The change in volume per atom and distance to the site's neighbours shown here for 8 point defects in crystals that contain antimony come from PET-OMat-S calculations run in UPET 0.3.1.

<table>
<tr><th>crystal</th><th>crystal structure</th><th>defect</th><th>change in volume (%)</th><th>mean distance to neighbours (Å)</th></tr>
<tr><td>GaInSbAs</td><td>Pmm2</td><td>12.5% Zn, −2.4% biaxial strain in the (100) plane</td><td>-0.3</td><td>2.5624</td></tr>
<tr><td>MnNiSb</td><td>half-Heusler</td><td>Zn-doped, cell of 24 atoms</td><td>2.8</td><td>2.6815</td></tr>
<tr><td>AlGa2Sb3</td><td>P3m1</td><td>25% Zn</td><td>-0.7</td><td>2.6849</td></tr>
<tr><td>Cs3K2AgSb2</td><td>R-3m</td><td>Cd-doped, cell of 32 atoms</td><td>1.4</td><td>2.7213</td></tr>
<tr><td>Al2Ga3Sb5</td><td>Cm</td><td>11.1% Mg</td><td>0.9</td><td>2.7900</td></tr>
<tr><td>InSb</td><td>zinc blende</td><td>6.25% Hg</td><td>-0.4</td><td>2.8339</td></tr>
<tr><td>SnSb2Te2S2</td><td>R-3m</td><td>14.3% Ag</td><td>-0.9</td><td>2.8425</td></tr>
<tr><td>Pa3Sb4</td><td>I-43d</td><td>Hf-doped, cell of 28 atoms</td><td>-1.1</td><td>3.0894</td></tr>
</table>

In most cases, the crystals with a larger distance to the site's neighbours show a smaller change in volume per atom. Compare Cd-doped Cs3K2AgSb2 with GaInSbAs with 12.5% Zn. Although the distance to the site's neighbours of Cd-doped Cs3K2AgSb2 is larger (2.7213 Å against 2.5624 Å), its change in volume per atom is larger, at 1.4 % against -0.3 %. Zn-doped MnNiSb and AlGa2Sb3 with 25% Zn nearly match in distance to the site's neighbours (2.6815 Å and 2.6849 Å), while their values of change in volume per atom, 2.8 % and -0.7 %, are clearly apart.